The band gaps of 14 crystals that contain indium were calculated with HSE06 by means of VASP 6.6.1. The values are reported in the table below. All calculations were performed on structures that had been relaxed with r2SCAN beforehand. The mean atomic mass is included for comparison. It is obtained from the formula rather than from the calculations.

| crystal | mean atomic mass (u) | band gap (eV) |
|---|---|---|
| In5Sb2P3 (Cm) | 91.05 | 0.572 |
| NbInPt (half-Heusler) | 134.27 | 1.041 |
| Al2In3P5 (R3m) | 55.33 | 1.957 |
| AlGaIn2O6 (P-6m2) | 42.23 | 3.572 |
| Y2Sc4Al3InN10 (C2/m) | 34.67 | 2.097 |
| In5AsP3N (Imm2) | 75.60 | 0.524 |
| ScAl2In3N6 (C2) | 43.95 | 2.759 |
| Rb2InCuCl6 (Fm-3m) | 56.20 | 1.217 |
| GaIn2Sb3 (P3m1) | 110.77 | 0.174 |
| YSc2In2N5 (C2/m) | 47.85 | 2.524 |
| GaInAsN (Cm) | 68.37 | 0.000 |
| AlGaIn2P4 (P-4m2) | 56.28 | 2.191 |
| AlGa3In2Sb2As4 (C2) | 84.08 | 0.626 |
| In3Fe (P4_2/mnm) | 100.08 | 0.546 |

A tendency is seen for the band gap to decrease as the mean atomic mass increases: crystals with a higher mean atomic mass mostly show a smaller band gap. Comparison of NbInPt with GaInAsN shows a departure from this pattern. The mean atomic mass of NbInPt is higher (134.27 u compared with 68.37 u), whereas its band gap is larger (1.041 eV compared with 0.000 eV). Among the crystals listed, AlGaIn2O6 has the largest band gap, at 3.572 eV, whereas the smallest band gap, 0.000 eV, belongs to GaInAsN.